The following table reports the maximum shift of a host atom, outward shift of the neighbours and defect formation energy of 10 point defects in crystals that contain tellurium. All values were computed at the PET-OMAD-S level with UPET 0.3.1.

| crystal | crystal structure | defect | max. shift of a host atom (Å) | mean outward shift of neighbours (Å) | defect formation energy (eV) |
|---|---|---|---|---|---|
| GeSn2Te2Se | P3m1 | Sn-on-Se antisite, cell of 24 atoms | 0.1 | 0.0 | 1.21 |
| Mo5Te2Se8 | – | Te vacancy (site 2 of 2), sheet, cell of 29 atoms | 0.1 | 0.0 | 2.19 |
| Hf6Ta2TeSe14S | – | Hf vacancy (site 4 of 4), sheet, cell of 23 atoms | 0.2 | 0.0 | 5.34 |
| NbTe2 | C2/m | Te vacancy (site 3 of 3), cell of 26 atoms | 0.2 | 0.0 | 1.88 |
| Pb3TeSe2 | Immm | Te vacancy, cell of 29 atoms | 0.2 | -0.1 | 1.79 |
| TaNbTe8 | P422 | Nb vacancy, cell of 39 atoms | 0.3 | -0.2 | 2.12 |
| ZrSnTe4 | – | Te vacancy (next to 1 Sn and 2 Zr), sheet, cell of 35 atoms | 0.6 | 0.6 | 0.72 |
| CdHgTeSe | R3m | Te vacancy, cell of 27 atoms | 0.9 | -0.4 | 1.26 |
| Sb4Te5Se | – | Sb vacancy (next to 2 Se and 4 Te), sheet, cell of 19 atoms | 2.6 | -0.5 | 1.28 |
| CdHgTeS | P-4m2 | Te vacancy (next to 4 Hg), cell of 31 atoms | 3.2 | -0.5 | 1.27 |

In general, a larger outward shift of the neighbours is accompanied by a smaller maximum shift of a host atom. One departure from the trend involves the Te vacancy in ZrSnTe4 and the Te vacancy in Pb3TeSe2: the Te vacancy in ZrSnTe4 has the larger outward shift of the neighbours of the two (0.6 Å versus -0.1 Å) but the larger maximum shift of a host atom (0.6 Å versus 0.2 Å). Defect energies are reported for neutral defects, with the pure elements as the reservoirs for the exchanged atoms.